This entry records maximum atomic spin moment and maximum gap near the Fermi level for 11 point defects in crystals that contain silicon. None of the values are measured: each comes from a PBE+D3(BJ) calculation in CP2K. These runs used structures relaxed previously with PBE.

```
crystal     crystal structure                                             defect  max. spin moment of an atom (μB)  max. gap near the Fermi level (eV)
Si3Ge3N8                   R3         N vacancy (next to 3 Si), cell of 27 atoms                              0.26                                1.65
ZnSiN2                 Pna2_1                         Bi-doped, cell of 32 atoms                              0.26                                1.27
Si2N2O                 Cmc2_1                          B-doped, cell of 30 atoms                              0.33                                5.35
Al2SiO5                  Pnnm                         Sn-doped, cell of 32 atoms                              0.71                                2.45
SiGeO4                 C222_1                       Si vacancy, cell of 23 atoms                              0.97                                2.11
Si2GeN4                P2_1/m                       Ge vacancy, cell of 27 atoms                              0.94                                2.48
SiO2                    I-42d          close pair of N dopants, cell of 24 atoms                              0.99                                4.77
Si3N4                    P31c                          C-doped, cell of 28 atoms                              0.82                                3.11
K2CdSiSe4                 I-4                         Bi-doped, cell of 32 atoms                              0.86                                0.70
Mg4Si3SnN8                 C2  Mg-on-Si antisite (site 2 of 2), cell of 32 atoms                              0.41                                2.58
SiC                  wurtzite                        C vacancy, cell of 35 atoms                              0.51                                1.19
```

Maximum gap near the Fermi level and maximum atomic spin moment do not appear to be connected in any clear way across these crystals. Of the crystals listed, 4 contain oxygen. Their mean maximum gap near the Fermi level is 3.67 eV, whilst the others come to 1.85 eV. Of the crystals listed, B-doped Si2N2O has the largest maximum gap near the Fermi level, at 5.35 eV, whilst Bi-doped K2CdSiSe4 has the smallest, at 0.70 eV.